## Table of outward shift of the neighbours, defect formation energy and maximum shift of a host atom for point defects in crystals that contain nitrogen

The table lists outward shift of the neighbours, defect formation energy and maximum shift of a host atom for 8 point defects in crystals that contain nitrogen, all calculated with PBEsol in VASP.

```
crystal   crystal structure                                                                                defect  mean outward shift of neighbours (Å)  defect formation energy (eV)  max. shift of a host atom (Å)
GaInN2                 P3m1  In vacancy (site 1 of 2), +2.4% biaxial strain in the (0001) plane, cell of 31 atoms                                  0.15                          6.16                          0.201
MgSiN2                I-42d                                                    Si-on-N antisite, cell of 32 atoms                                  0.22                          7.72                          0.534
MgGeN2                 P3m1                                            N vacancy (next to 1 Ge), cell of 35 atoms                                 -0.11                          1.66                          0.112
Ca2ZnN2              I4/mmm                                                           N vacancy, cell of 24 atoms                                 -0.02                          1.70                          0.165
SiGe5N8                 I-4                                   N vacancy (next to 2 Ge and 1 Si), cell of 27 atoms                                 -0.06                          3.45                          0.190
Si3Ge3N8                 C2                                            Si vacancy (site 1 of 2), cell of 27 atoms                                  0.08                         10.79                          0.188
TaNb4N5               P-6m2                                             N vacancy (site 3 of 3), cell of 39 atoms                                  0.01                          4.89                          0.021
Ge2SnN4                Imma                                            Ge vacancy (6-fold site), cell of 27 atoms                                  0.46                          5.38                          0.781
```

Looking down the maximum shift of a host atom column, the values run from 0.021 Å for the N vacancy in TaNb4N5 to 0.781 Å for the Ge vacancy in Ge2SnN4. There is a general tendency for a larger outward shift of the neighbours to come with a larger maximum shift of a host atom. An exception is the N vacancy in TaNb4N5 against the N vacancy in SiGe5N8. Its outward shift of the neighbours is larger (0.01 Å against -0.06 Å), yet its maximum shift of a host atom is smaller (0.021 Å against 0.190 Å). All defects are taken as neutral. Energies refer to atoms exchanged with the pure elements.